# Computed values for crystals of space group R-3m: effective electron mass and effective hole mass

Calculated effective electron mass and effective hole mass are given for 15 crystals of space group R-3m. The calculations were done with LDA in FLEUR MaX-R8.1. A separate method, PBEsol, was used earlier to relax the structures. The mean atomic mass was not calculated here. It is given by the chemical formula alone.

| crystal | electron mass (mₑ) | mean atomic mass (u) | hole mass (mₑ) |
|---|---|---|---|
| ScAlN2 | 0.354 | 25 | 0.483 |
| Sc4InN5 | 0.362 | 36 | 0.388 |
| YScGa2N4 | 0.298 | 41 | 0.488 |
| GeC | 0.305 | 42 | 0.308 |
| Y2Ga3N5 | 0.330 | 46 | 0.665 |
| TiSn3S8 | 0.591 | 55 | 0.776 |
| KLaS2 | 0.657 | 61 | 0.748 |
| RbScSe2 | 0.604 | 72 | 0.357 |
| CaPbS2 | 0.256 | 78 | 0.304 |
| Sr2AsBr | 0.213 | 83 | 0.508 |
| NaPt2S3 | 0.393 | 85 | 1.259 |
| BaBeTe2 | 0.378 | 100 | 0.187 |
| Ba2IN | 0.526 | 104 | 1.408 |
| KLaTe2 | 0.539 | 108 | 0.466 |
| KLuTe2 | 0.422 | 117 | 0.277 |

No clear tendency links the effective hole mass to the effective electron mass in these data. If only the 3 crystals that contain tellurium are taken, the mean effective hole mass is 0.310 mₑ. For the others, the mean is 0.641 mₑ. At the top of the range in effective hole mass stands Ba2IN, with 1.408 mₑ. At the bottom stands BaBeTe2, with 0.187 mₑ.